This table holds calculated values for 11 crystals that contain indium. It gives their band gap and effective electron mass. mBJ in VASP was used. The structures come from an earlier relaxation with r2SCAN.

```
crystal,structure,band gap (eV),electron mass (mₑ)
CaAlInTe2S2,C2,3.0,0.9
Sc4AlGaIn2N8,Fmm2,2.3,0.8
Rb2KInF6,Fm-3m,8.7,0.8
Sc2AlInO6,P-6m2,4.3,0.7
Sc2AlInN4,Pmm2,2.1,0.7
Sc4AlIn3N8,Pm,2.1,0.6
Al3Ga3In2N8,Pm,2.0,0.3
Al2Ga3InN6,Cm,2.7,0.3
YSc2InN4,P4/mmm,1.3,0.3
AlIn2P3,Imm2,2.2,0.2
AlGa2In3Sb6,P31m,0.4,0.1
```

The largest value of the band gap is 8.7 eV, for Rb2KInF6. The smallest is 0.4 eV, for AlGa2In3Sb6. The effective electron mass and the band gap tend to rise together. A larger effective electron mass mostly goes with a larger band gap. Sc2AlInN4 is an exception. Its effective electron mass is larger than that of Al2Ga3InN6 (0.7 mₑ against 0.3 mₑ). But its band gap is smaller: 2.1 eV against 2.7 eV.